# Calculated density of states near the Fermi level, surface energy and net spin moment per atom for films with (110) faces

Here we look at 9 films with (110) faces. For each one, the table gives the density of states near the Fermi level, surface energy and net spin moment per atom, calculated with PBE using Quantum ESPRESSO 7.5.

| crystal | crystal structure | film | DOS within 0.2 eV of the Fermi level (states/eV per atom) | surface energy (J/m²) | net moment per atom (μB) |
|---|---|---|---|---|---|
| CoCu2Ag(110) | P4/mmm | 3.8 Å | 0.64 | 1.291 | 0.450 |
| VMnN(110) | I4_1md | 5.6 Å | 0.86 | 2.164 | 0.435 |
| FeNi(110) | P4mm | 3.5 Å | 1.18 | 2.286 | 1.827 |
| MnNi2(110) | I4/mmm | 7.5 Å | 1.11 | 1.891 | 1.624 |
| NiMoSi(110) | half-Heusler | 7.9 Å | 1.06 | 1.710 | 0.217 |
| MnCoSb(110) | half-Heusler | 4.1 Å | 0.86 | 1.312 | 1.012 |
| FeNiPt2(110) | P4/mmm | 5.8 Å | 1.35 | 2.103 | 1.206 |
| MnSb4(110) | C2/m | 3.9 Å | 0.57 | 0.532 | 0.804 |
| MnGaCo2(110) | Heusler | 6.1 Å | 0.98 | 2.070 | 1.226 |

Comparing any two crystals in the table, the one with the higher density of states near the Fermi level will usually have the higher surface energy too. This is a general pattern rather than a rule without exceptions. One exception is given by MnNi2(110) and VMnN(110), with values of density of states near the Fermi level of 1.11 states/eV per atom and 0.86 states/eV per atom and values of surface energy of 1.891 J/m² and 2.164 J/m². Here the crystal with the higher density of states near the Fermi level, MnNi2(110), has the lower surface energy.